The table below lists mean nearest-neighbour distance and surface energy for 10 films with (111) faces that contain iron. All values are calculated, using PET-OMat-S in UPET.

```
crystal,crystal structure,film,mean nearest-neighbour distance (Å),surface energy (J/m²)
Fe(111),fcc,15.7 Å,2.444,2.49
Fe3Ni(111),Cu3Au type,6.0 Å,2.446,2.22
FeCo3(111),Cu3Au type,8.0 Å,2.464,2.15
FeNi3(111),Cu3Au type,4.0 Å,2.425,2.05
Fe3Pt(111),Cu3Au type,4.2 Å,2.543,1.93
Fe3Pd(111),Cu3Au type,8.6 Å,2.557,1.85
GaFe3(111),Cu3Au type,4.2 Å,2.472,1.78
Fe3Ge(111),Cu3Au type,6.2 Å,2.527,1.61
FePt3(111),Cu3Au type,8.9 Å,2.687,1.59
FePd3(111),Cu3Au type,9.0 Å,2.647,1.43
```

There is a rough inverse trend. A higher surface energy mostly comes with a smaller mean nearest-neighbour distance. It doesn't hold for every pair. Fe3Ni(111) has a surface energy of 2.22 J/m² and FeNi3(111) one of 2.05 J/m². Still, the mean nearest-neighbour distance of Fe3Ni(111) (2.446 Å) is larger than that of FeNi3(111) (2.425 Å). Fe(111) has the highest surface energy, at 2.49 J/m². FePd3(111) has the lowest, at 1.43 J/m².